Calculations with bond-order in LAMMPS provided the maximum shift of a host atom and outward shift of the neighbours of the 14 point defects in crystals that contain tellurium in the table.

```
crystal    crystal structure                                             defect  max. shift of a host atom (Å)  mean outward shift of neighbours (Å)
CdTe             zinc blende                       Cd vacancy, cell of 31 atoms                           0.06                                 0.061
ZnCdTe2                 P3m1         Te vacancy (site 3 of 6), cell of 35 atoms                           0.11                                -0.058
Cd8Te3Se5                 Cm         Cd vacancy (site 7 of 8), cell of 31 atoms                           0.11                                 0.077
Zn3CdTe4                P3m1         Zn vacancy (site 2 of 3), cell of 31 atoms                           0.12                                 0.110
Zn2CdTe3                P3m1  Cd-on-Zn antisite (site 1 of 2), cell of 24 atoms                           0.13                                 0.124
Cd3Te2Se                P3m1  Te-on-Se antisite (site 2 of 2), cell of 36 atoms                           0.14                                 0.136
Cd2TeSe                  R3m                Se-on-Te antisite, cell of 28 atoms                           0.14                                -0.136
ZnCd3Te4                Amm2                Cd-on-Zn antisite, cell of 32 atoms                           0.15                                 0.133
ZnCd5Te6                P31m  Zn-on-Cd antisite (site 2 of 2), cell of 36 atoms                           0.15                                -0.140
ZnTe                wurtzite                       Zn vacancy, cell of 35 atoms                           0.15                                -0.149
Cd3TeSe2                P3m1         Te vacancy (site 2 of 2), cell of 35 atoms                           0.16                                -0.107
Cd5Te3Se2                 Cm  Se-on-Te antisite (site 2 of 3), cell of 30 atoms                           0.16                                -0.137
Cd6TeSe5                P3m1  Te-on-Se antisite (site 5 of 5), cell of 36 atoms                           0.17                                 0.134
Zn4CdTe5                 R3m         Zn vacancy (site 3 of 4), cell of 29 atoms                           0.20                                -0.114
```

Among the listed crystals, the maximum shift of a host atom is largest for the Zn vacancy in Zn4CdTe5 (0.20 Å) and smallest for the Cd vacancy in CdTe (0.06 Å). The outward shift of the neighbours and the maximum shift of a host atom show no systematic relation here.